### Calculated maximum atomic spin moment and density of states near the Fermi level for point defects in crystals that contain platinum

Calculations with PBEsol in the unnamed code supplied the maximum atomic spin moment and density of states near the Fermi level shown for the 8 point defects in crystals that contain platinum in this table.

| crystal | crystal structure | defect | max. spin moment of an atom (μB) | DOS within 0.4 eV of the Fermi level (states/eV per atom) |
|---|---|---|---|---|
| Sc2MnPt9 | P4/mmm | Mn-on-Sc antisite, cell of 24 atoms | 3.8 | 0.738 |
| FeCoPt2 | P4/mmm | Mn-doped, cell of 32 atoms | 3.3 | 0.891 |
| AgPt3 | Cu3Au type | Fe-doped, cell of 32 atoms | 3.3 | 0.883 |
| Fe2Co3Ni2Pt | Pmmm | 25% Mn | 3.0 | 0.995 |
| FeNi2Pt | Cmmm | 25% Pd | 3.0 | 1.004 |
| FeNi4Pd2Pt | Pmm2 | Ni vacancy (site 2 of 4), −0.5% biaxial strain in the (010) plane, cell of 31 atoms | 2.9 | 1.115 |
| PtIr6 | Immm | 14.3% Co | 1.5 | 1.008 |
| Ni4PdPt2 | R3m | 25% Al | 0.7 | 1.248 |

There is a broad tendency for the density of states near the Fermi level to move opposite to the maximum atomic spin moment, so that a larger maximum atomic spin moment mostly comes with a lower density of states near the Fermi level. Not every pair follows it, however. For the Ni vacancy in FeNi4Pd2Pt the maximum atomic spin moment is 2.9 μB and for PtIr6 with 14.3% Co it is 1.5 μB, so the Ni vacancy in FeNi4Pd2Pt has the larger maximum atomic spin moment, but its density of states near the Fermi level of 1.115 states/eV per atom is higher than the 1.008 states/eV per atom found for PtIr6 with 14.3% Co. The maximum atomic spin moment ranges from 0.7 μB for Ni4PdPt2 with 25% Al to 3.8 μB for the Mn-on-Sc antisite in Sc2MnPt9.